Effective hole mass, band gap and effective electron mass across a set of crystals that contain lanthanum

The table below lists the effective hole mass, band gap and effective electron mass of 8 crystals that contain lanthanum, all calculated with PBE in CP2K 2026.2. The structures used here were not relaxed with the same method: they had been relaxed with r2SCAN beforehand.

\begin{tabular}{lrrr}
\hline
crystal & hole mass (mₑ) & band gap (eV) & electron mass (mₑ) \\
\hline
LaLuYAlO6 (R3) & 2.39 & 4.02 & 0.56 \\
LaYH6O6 (P-6) & 1.04 & 3.92 & 0.52 \\
LaLu2AlO6 (R3) & 2.52 & 3.90 & 0.51 \\
NaLaHf2O6 (Amm2) & 1.38 & 3.71 & 0.58 \\
La2ScAlO6 (P4/mmm) & 0.77 & 2.80 & 0.46 \\
LaMgScO4 (I4mm) & 2.37 & 2.70 & 0.61 \\
LaTaO4 (P-4m2) & 6.99 & 2.07 & 0.83 \\
LaTaPb2O6 (C2/m) & 0.90 & 1.89 & 0.36 \\
\hline
\end{tabular}

Crystals with a larger effective hole mass mostly have a larger effective electron mass as well, although this is a tendency rather than a strict rule. Compare LaLu2AlO6 with NaLaHf2O6. Although LaLu2AlO6 has the larger effective hole mass of the two (2.52 mₑ against 1.38 mₑ), its effective electron mass of 0.51 mₑ is smaller than the 0.58 mₑ of NaLaHf2O6. No crystal in the table exceeds LaTaO4 in effective electron mass (0.83 mₑ), and none falls below LaTaPb2O6 (0.36 mₑ).

It is common for PBE to give band gaps below the measured values.